The effective electron mass and effective hole mass of 6 crystals that contain beryllium appear in the table that follows. They come from calculations with PBEsol, carried out in GPAW. All geometries were taken from earlier relaxations with PBE. The mean atomic mass is not a result of the calculations. It follows directly from the chemical formula.

| crystal | electron mass (mₑ) | mean atomic mass (u) | hole mass (mₑ) |
|---|---|---|---|
| MgBeSe2 (P6_3mc) | 0.2 | 47.8 | 0.52 |
| Zn3Be3Se2S4 (Cm) | 0.2 | 42.4 | 0.40 |
| Be2TeS (P-4m2) | 0.3 | 44.4 | 0.33 |
| ZnBe3O4 (Amm2) | 0.5 | 19.6 | 1.30 |
| MgBeO2 (P3m1) | 0.5 | 16.3 | 2.96 |
| CaBe2CS (P3m1) | 0.6 | 20.4 | 0.49 |

The mean atomic mass and the effective electron mass broadly move in opposite directions: the crystals with a higher mean atomic mass are, for the most part, those with a smaller effective electron mass. Compare CaBe2CS with MgBeO2. The mean atomic mass of CaBe2CS is higher (20.4 u against 16.3 u), while its effective electron mass is larger (0.6 mₑ against 0.5 mₑ).